The table below lists the Young's modulus and formation energy of 15 crystals of four elements, all calculated with PET-OMat-S in UPET 0.3.1.

```
crystal       structure  Young's modulus (GPa)  formation energy (eV/atom)
DyCo2GeSn          I4mm                    136                       -0.42
In2B2SbP3          Fmm2                     56                        0.13
Fe2CoNiPd2         Amm2                    191                       -0.03
NaLiIn2Se4       C222_1                     21                       -0.82
Ni3PtSiGe          P3m1                    135                       -0.39
Al5In2Sb2As5        R3m                     76                       -0.30
Y3Al2InN6          P31m                    120                       -1.13
Y2Sc3In3N8           Pm                    258                       -1.04
FeCuBC             Amm2                    161                        0.36
Zn4TeSe2S          P3m1                     66                       -0.64
TaNb3As2P2         Pmm2                    245                       -0.79
MgZn2Se2S         P-3m1                     87                       -0.68
Ca4LiGaAs4           Cm                     63                       -0.99
AlIn2As2P5          R3m                     54                       -0.04
KIn2AsC            P4mm                     21                        0.43
```

The formation energy ranges from -1.13 eV/atom for Y3Al2InN6 up to 0.43 eV/atom for KIn2AsC. The Young's modulus and the formation energy seem to vary independently in this set of crystals, with no clear pattern linking them.